Below are electron affinity, band gap and ionisation energy for 6 sheets that contain zinc. All numbers come from our own HSE06@PBE calculations in GPAW 26.7.0. The structures come from an earlier relaxation with r2SCAN+D3(BJ), a different method from the one used here.

```
crystal           form  electron affinity (eV)  band gap (eV)  ionisation energy (eV)
ZnH2O2        2 layers                    1.17            4.2                   5.391
ZnCdH4O4      2 layers                    1.58            3.8                   5.411
ZnI2      single layer                    2.83            3.8                   6.633
MgZnI4        2 layers                    3.90            2.9                   6.806
ZnGeCl6   single layer                    4.66            4.1                   8.710
Zn3CdCl8  single layer                    3.01            5.7                   8.750
```

Among these crystals, Zn3CdCl8 shows the largest band gap (5.7 eV), while MgZnI4 shows the smallest (2.9 eV). In this table the band gap and the ionisation energy show no clear relation.